Data on crystals of space group I4/mcm that contain silicon: density and volume per atom

The table below gives the density and volume per atom of 8 crystals of space group I4/mcm that contain silicon, calculated with r2SCAN in VASP. The mean atomic mass is not a calculated result but follows from the formula.

```
crystal  density (g/cm³)  volume per atom (Å³)  mean atomic mass (u)
Sr5Si3               3.4                 32.35                  65.3
V5SiB2               5.7                 11.09                  38.1
NbV4Si3              5.8                 13.59                  47.6
Mn5SiB2              6.6                 10.14                  40.5
HfV4Si3              7.0                 13.93                  58.3
TaV4Si3              7.1                 13.64                  58.6
Mo5SiB2              8.7                 12.61                  66.2
Ta5Si3              13.0                 15.82                 123.6
```

- The largest volume per atom in the table belongs to Sr5Si3, at 32.35 Å³, and the smallest to Mn5SiB2, at 10.14 Å³.
- Where the volume per atom is larger, the mean atomic mass is generally higher too.
- One departure from the tendency involves HfV4Si3 and Mo5SiB2. Although HfV4Si3 has the larger volume per atom of the two, at 13.93 Å³ against 12.61 Å³, its mean atomic mass of 58.3 u is lower than the 66.2 u of Mo5SiB2.
- The mean volume per atom is 11.28 Å³ for the 3 crystals that contain boron and 17.87 Å³ for the remainder.